This table gives the band gaps of 8 crystals that contain lutetium. The figures were calculated, using HSE06@PBE within GPAW 26.7.0. The crystal structures had been relaxed beforehand with a different method, PBEsol. Bear in mind that the mean atomic mass is a property of the formula alone and not an output of the calculations.

```
crystal,structure,band gap (eV),mean atomic mass (u)
LaLuY2O6,P3m1,6.0,58.8
LuBSe3,R-3c,2.6,84.5
Li2LuYF8,I-4,10.3,35.8
LuZnAgP2,P3m1,1.0,82.0
LuF3,P-3m1,10.0,58.0
LaLuMgSe4,I4mm,2.1,93.4
Lu2TaNbSi4O16,P-4m2,5.0,41.3
LaLuO3,P2_1/m,5.9,72.4
```

For the band gap, the extremes are Li2LuYF8 (10.3 eV) and LuZnAgP2 (1.0 eV), the former being the largest and the latter the smallest. There is a tendency, rather than a strict rule, for a higher mean atomic mass to accompany a smaller band gap. The trend does not hold for LaLuY2O6 and Lu2TaNbSi4O16. Although the mean atomic mass of LaLuY2O6 is higher (58.8 u against 41.3 u), its band gap of 6.0 eV is larger than the 5.0 eV of Lu2TaNbSi4O16. The mean atomic mass hardly separates LaLuY2O6 (58.8 u) from LuF3 (58.0 u). The band gap, by contrast, does: 6.0 eV against 10.0 eV.